Minimum direct gap, volume per atom and effective electron mass of crystals that contain chlorine

The workflow computed minimum direct gap, volume per atom and effective electron mass for 7 crystals that contain chlorine. It used r2SCAN+rVV10 as the method and the unnamed code as the program. The results are collected in the following table. Unlike the other values, the mean atomic mass requires no calculation. The formula determines it.

| crystal | minimum direct gap (eV) | mean atomic mass (u) | volume per atom (Å³) | electron mass (mₑ) |
|---|---|---|---|---|
| Rb3W2Cl9 (P6_3/mmc) | 1.3 | 67.37 | 26.235 | 6.70 |
| TeH5C9ClO (P-1) | 1.0 | 17.19 | 11.883 | 2.83 |
| ScPbPCl2 (P-6m2) | 1.1 | 70.81 | 34.877 | 1.69 |
| K2NiCl4 (P4/mmm) | 1.0 | 39.81 | 27.479 | 1.38 |
| K2PdCl4 (P4/mmm) | 1.7 | 46.63 | 28.055 | 0.98 |
| K2PtCl4 (P4/mmm) | 2.1 | 59.30 | 27.952 | 0.84 |
| Li5BrCl4 (I4/mmm) | 6.8 | 25.64 | 17.197 | 0.45 |

The minimum direct gap and the effective electron mass mostly move in opposite directions. Where the minimum direct gap is larger, the effective electron mass is usually smaller. Rb3W2Cl9 and K2NiCl4 are an example of an exception. Although the minimum direct gap of Rb3W2Cl9 is larger, at 1.3 eV against 1.0 eV, its effective electron mass is larger, at 6.70 mₑ against 1.38 mₑ.

Of the crystals in the table, 3 contain potassium. Their mean effective electron mass is 1.07 mₑ. For the rest the mean is 2.92 mₑ. The effective electron mass ranges from 0.45 mₑ for Li5BrCl4 to 6.70 mₑ for Rb3W2Cl9.